## Calculated formation energy, volume per atom, density and maximum atomic spin moment for crystals of space group P-3m1

Below are 15 crystals of space group P-3m1. For each, the formation energy, volume per atom, density and maximum atomic spin moment were calculated with r2SCAN, using the unnamed code.

```
crystal     formation energy (eV/atom)  volume per atom (Å³)  density (g/cm³)  max. spin moment of an atom (μB)
MnAg2N2                          0.196                 11.88             8.35                               2.6
Cs2V2I3Br3                      −1.566                 37.11             4.42                               2.7
Mn2NiO3                         −1.644                 10.12             5.92                               4.1
ZrCrN2                          −1.093                 10.79             6.59                               2.3
KErH2                           −0.288                 20.00             4.33                               2.9
Gd2O3                           −3.689                 14.20             8.48                               6.8
Ba2SrFe3O9                      −2.219                 11.90             6.27                               3.4
Zn2NiO3                         −1.397                  9.50             6.92                               1.6
Ga2Ni9Ge                        −0.267                 11.06             9.26                               0.3
CrCuS2                          −0.712                 15.10             4.94                               2.8
MnCu2N2                          0.094                  9.64             7.24                               2.6
Cs2CoNiCl6                      −1.609                 27.00             3.67                               2.6
GaNi9Ge2                        −0.256                 11.04             9.32                               0.2
Li2MnN2                         −0.641                  8.27             3.89                               2.7
BaSr2Fe3O9                      −2.248                 11.57             5.97                               3.4
```

- Of all entries, Gd2O3 has the largest maximum atomic spin moment (6.8 μB). At the other end stands GaNi9Ge2, with 0.2 μB.
- On the whole, the formation energy is lower where the maximum atomic spin moment is larger. This is a tendency, not a law.
- KErH2 is an exception. Its maximum atomic spin moment is larger than that of Cs2CoNiCl6 (2.9 μB against 2.6 μB). Yet its formation energy, −0.288 eV/atom, is higher than that of Cs2CoNiCl6, −1.609 eV/atom.